## Calculated density and volume per atom of crystals of space group P6_3/mmc

Calculations with PBE in the unnamed code give the density and volume per atom for the 15 crystals of space group P6_3/mmc in the table below.

```json
[
  {"crystal": "Hf2S", "density (g/cm³)": 11.0, "volume per atom (Å³)": 19.6},
  {"crystal": "Pt2SnP", "density (g/cm³)": 12.2, "volume per atom (Å³)": 18.4},
  {"crystal": "Au3Br", "density (g/cm³)": 12.6, "volume per atom (Å³)": 22.1},
  {"crystal": "Rb", "density (g/cm³)": 1.6, "volume per atom (Å³)": 91.5},
  {"crystal": "Li3Lu", "density (g/cm³)": 3.6, "volume per atom (Å³)": 22.3},
  {"crystal": "VHg2", "density (g/cm³)": 12.9, "volume per atom (Å³)": 19.5},
  {"crystal": "As2F", "density (g/cm³)": 5.8, "volume per atom (Å³)": 16.2},
  {"crystal": "Sc2SiF2", "density (g/cm³)": 3.3, "volume per atom (Å³)": 15.7},
  {"crystal": "W3Ge", "density (g/cm³)": 16.4, "volume per atom (Å³)": 15.8},
  {"crystal": "P", "density (g/cm³)": 3.5, "volume per atom (Å³)": 14.7},
  {"crystal": "Si4Ge", "density (g/cm³)": 3.9, "volume per atom (Å³)": 15.6},
  {"crystal": "TiO3", "density (g/cm³)": 4.8, "volume per atom (Å³)": 8.3},
  {"crystal": "Sc3C", "density (g/cm³)": 2.6, "volume per atom (Å³)": 23.5},
  {"crystal": "RbPt3", "density (g/cm³)": 10.0, "volume per atom (Å³)": 27.8},
  {"crystal": "In3As", "density (g/cm³)": 6.7, "volume per atom (Å³)": 25.9}
]
```

The volume per atom ranges from 8.3 Å³ for TiO3 up to 91.5 Å³ for Rb. Knowing the density of a crystal in this table tells us little about its volume per atom. A crystal's density is simply its mean atomic mass over its volume per atom. In units of u and Å³, a factor of 1.6605 turns this ratio into g/cm³.

With PBE, calculated volumes tend to be a little larger than measured ones, which makes the densities a little too low.